### Calculated minimum direct gaps for crystals of space group R3m that contain phosphorus

The values in the table are computed ones: the minimum direct gaps of 7 crystals of space group R3m that contain phosphorus, from HSE06 runs in VASP. Before these calculations, the structures had already been relaxed with r2SCAN. The mean atomic mass is included for reference and is simply worked out from the formula of each crystal.

\begin{tabular}{lrr}
\hline
crystal & mean atomic mass (u) & minimum direct gap (eV) \\
\hline
AlSiP & 29 & 2.6 \\
GaSiP & 43 & 2.1 \\
Al2In3P5 & 55 & 2.1 \\
InSiP & 58 & 1.5 \\
AlGa3TlP5 & 60 & 1.4 \\
Al3Ga2Sb4P & 74 & 0.7 \\
TlSiP & 88 & 0.4 \\
\hline
\end{tabular}

The minimum direct gap spans the range from 0.4 eV for TlSiP to 2.6 eV for AlSiP. The mean atomic mass and the minimum direct gap broadly run against each other here. Where the mean atomic mass is higher, the minimum direct gap is mostly smaller. The series AlSiP 2.6 eV, GaSiP 2.1 eV, InSiP 1.5 eV, TlSiP 0.4 eV replaces one element by the one below it in its group, and the minimum direct gap goes down every time.